## Table of bulk moduli for crystals of space group P-6m2

For 6 crystals of space group P-6m2, the bulk moduli were calculated at the PBEsol level using the unnamed plane-wave code. The results are collected in the following table. The mean atomic mass follows from the formula alone and is not computed.

| crystal | bulk modulus (GPa) | mean atomic mass (u) |
|---|---|---|
| CrN | 387 | 33.0 |
| Ti3Al | 116 | 42.6 |
| Cu3Ge | 132 | 65.8 |
| TaP | 210 | 106.0 |
| In2Bi | 46 | 146.2 |
| PtAu | 224 | 196.0 |

At one end of the bulk modulus range stands CrN with 387 GPa. At the other end stands In2Bi with 46 GPa. No clear trend connects the mean atomic mass with the bulk modulus for these crystals.